### How films that contain silicon compare in density of states near the Fermi level and work function

For 9 films that contain silicon, the density of states near the Fermi level and work function were calculated with PBE in CP2K, and the table gathers the results. All geometries had first been relaxed with PBEsol, a different method from the one used here.

| crystal | crystal structure | film | DOS within 0.2 eV of the Fermi level (states/eV per atom) | work function (eV) |
|---|---|---|---|---|
| MoSi2C3(010) | Imm2 | 4.8 Å | 0.150 | 5.4 |
| NiPt5Si3(010) | Amm2 | 11.3 Å | 0.272 | 5.2 |
| CoNi2PtSi4(010) | – | 12 Å, Pt at the surface | 0.414 | 4.7 |
| HfNiSi2(100) | Pmn2_1 | 5.7 Å | 0.595 | 4.3 |
| TiPtSi2(100) | Pmn2_1 | 6.0 Å | 0.616 | 4.6 |
| VW3Si6Ge2(100) | C2/m | 7.9 Å | 0.627 | 4.5 |
| Ta2NbSi6(001) | – | 13 Å, Ta at the surface | 0.655 | 4.3 |
| TiSi(010) | Cmmm | 12.4 Å | 0.662 | 3.6 |
| WSi2(110) | I4/mmm | 6.8 Å | 0.678 | 4.5 |

Sorting the table by work function reveals a broad trend: crystals with a larger work function mostly have a lower density of states near the Fermi level. VW3Si6Ge2(100) and HfNiSi2(100) do not fit the pattern. The work function of VW3Si6Ge2(100), 4.5 eV, is larger than that of HfNiSi2(100), 4.3 eV, but its density of states near the Fermi level is higher: 0.627 states/eV per atom versus 0.595 states/eV per atom.

The same holds for WSi2(110) compared with Ta2NbSi6(001). Although WSi2(110) has a larger work function (4.5 eV versus 4.3 eV), its density of states near the Fermi level of 0.678 states/eV per atom is higher than the value of 0.655 states/eV per atom for Ta2NbSi6(001). No other crystal in the table reaches the work function of MoSi2C3(010), 5.4 eV, and none falls below that of TiSi(010), 3.6 eV.